### Results: formation energy, lattice parameter c and mean nearest-neighbour distance for crystals of the NiAs type

I ran PET-MAD-S 1.6 calculations in UPET for 9 crystals of the NiAs type and collected their formation energy, lattice parameter c and mean nearest-neighbour distance in the table below.

| crystal | formation energy (eV/atom) | c (Å) | mean nearest-neighbour distance (Å) |
|---|---|---|---|
| TaC | −0.368 | 5.5122 | 2.275 |
| MoP | −0.664 | 6.4619 | 2.453 |
| WP | −0.354 | 6.4037 | 2.460 |
| PdS | −0.278 | 5.7898 | 2.539 |
| ZnPt | −0.396 | 5.5294 | 2.550 |
| LiBi | −0.211 | 5.3068 | 2.781 |
| LiAg | −0.128 | 8.9315 | 2.784 |
| InSn | 0.125 | 6.5687 | 3.076 |
| InBi | 0.040 | 7.1955 | 3.152 |

Sorting by mean nearest-neighbour distance roughly sorts by formation energy too, since larger mean nearest-neighbour distances tend to come with higher formation energies. One pair that does not fit is ZnPt (mean nearest-neighbour distance 2.550 Å, formation energy −0.396 eV/atom) and WP (mean nearest-neighbour distance 2.460 Å, formation energy −0.354 eV/atom). The mean nearest-neighbour distance of ZnPt is larger, and still its formation energy is lower. I get the largest mean nearest-neighbour distance for InBi, at 3.152 Å, and the smallest mean nearest-neighbour distance for TaC, at 2.275 Å.